# Calculated outward shift of the neighbours and maximum shift of a host atom of point defects in crystals that contain molybdenum

For 11 point defects in crystals that contain molybdenum, the table gives the outward shift of the neighbours and maximum shift of a host atom as calculated with PBE+D3(BJ) in VASP 6.6.1.

```
crystal     crystal structure                                                                        defect  mean outward shift of neighbours (Å)  max. shift of a host atom (Å)
Mo2SeS3                  P3m1                                    Mo vacancy (next to 6 S), cell of 23 atoms                                  0.00                          0.038
VWMo2Se8                P-6m2                                                  Mo vacancy, cell of 35 atoms                                 -0.03                          0.053
MoSe2                P6_3/mmc                                                  Mo vacancy, cell of 23 atoms                                 -0.07                          0.069
TaMoSe2S2                P3m1  S-on-Mo antisite, −1.5% biaxial strain in the (0001) plane, cell of 24 atoms                                  0.08                          0.124
WMoSe3S                  P3m1                                            S-on-Mo antisite, cell of 24 atoms                                  0.08                          0.124
ReMoS4                   Pmma                                           Re-on-Mo antisite, cell of 24 atoms                                 -0.01                          0.087
WMoS4                   P-6m2                                                   W vacancy, cell of 23 atoms                                  0.00                          0.079
NbMoSe4                 P-6m2                                                  Mo vacancy, cell of 23 atoms                                 -0.07                          0.077
W3MoS8                   Pmm2                              Mo-on-W antisite (site 1 of 3), cell of 24 atoms                                  0.00                          0.005
W3MoSe7S                 P3m1                                     W vacancy (site 2 of 3), cell of 35 atoms                                 -0.06                          0.065
Mo4Te2SeS5               P3m1                              Se-on-S antisite (site 5 of 5), cell of 36 atoms                                  0.04                          0.045
```

No consistent trend links the maximum shift of a host atom to the outward shift of the neighbours among the crystals listed.